For 10 crystals that contain caesium, the Poisson's ratio, elastic constant C11, Debye temperature and band gap were calculated with VASP at the PBE level and are given in the table. Band gaps calculated with PBE are usually smaller than measured ones.

```
crystal            structure  Poisson's ratio  C11 (GPa)  elastic Debye temperature (K)  band gap (eV)
CsHgCl3     cubic perovskite           0.3348       44.6                          158.6           0.00
Cs2GaTlF6              Fm-3m           0.3268       60.4                          193.1           4.76
Cs2LiLaCl6             Fm-3m           0.3123       25.7                          162.6           4.58
Cs2SnI6                Fm-3m           0.2883       10.0                           80.8           0.26
CsRbBr2               P4/mmm           0.2867       29.5                          125.0           4.08
CsRbF2                  R-3m           0.2863       37.0                          186.7           5.37
CsRbSnBr6              F-43m           0.2840       12.5                          102.1           1.38
CsRbHfCl6              F-43m           0.2834       14.2                          120.4           4.21
CsRbCl2                 R-3m           0.2796       21.6                          146.6           4.81
CsK3Cl4                 R-3m           0.2747       25.8                          192.1           4.93
```

The elastic constant C11 and the Debye temperature tend to increase together: crystals with a higher elastic constant C11 mostly have a higher Debye temperature. CsHgCl3 has a higher elastic constant C11 than CsK3Cl4 (44.6 GPa against 25.8 GPa), but its Debye temperature is lower (158.6 K against 192.1 K). The highest elastic constant C11 in the table is that of Cs2GaTlF6, 60.4 GPa, and the lowest is that of Cs2SnI6, 10.0 GPa.